## The band gaps of crystals that contain sodium

Calculations with RPBE in SIESTA 5.4.2 gave the band gaps of 10 crystals that contain sodium. The table below shows the results. Before the calculations, all structures were relaxed with r2SCAN. The mean atomic mass is not a calculated result. It follows from the chemical formula.

| crystal | structure | band gap (eV) | mean atomic mass (u) |
|---|---|---|---|
| NaLi2Hg | Heusler | 0.00 | 59.4 |
| Na2Li4HgPb | P4/mmm | 0.00 | 60.2 |
| NaLaTi2O6 | P4/mmm | 1.98 | 35.4 |
| NaSb | P2_1/c | 0.43 | 72.4 |
| NaLaSn2O6 | Fm-3m | 1.50 | 49.5 |
| Na4Li8HgPb3 | Pm-3m | 0.00 | 60.6 |
| NaLi2Pb | Heusler | 0.00 | 61.0 |
| NaNbO3 | R3m | 2.36 | 32.8 |
| Na4Li8Hg3Pb | Pm-3m | 0.00 | 59.8 |
| NaCuO | I4/mmm | 1.36 | 34.2 |

The 4 crystals that contain oxygen have a mean band gap of 1.80 eV. The others have a mean of 0.07 eV. The table shows a tendency. The higher the mean atomic mass, the smaller the band gap, in most cases. NaSb and NaLi2Hg are an exception. NaSb has the higher mean atomic mass (72.4 u against 59.4 u). Yet its band gap is larger, at 0.43 eV against 0.00 eV.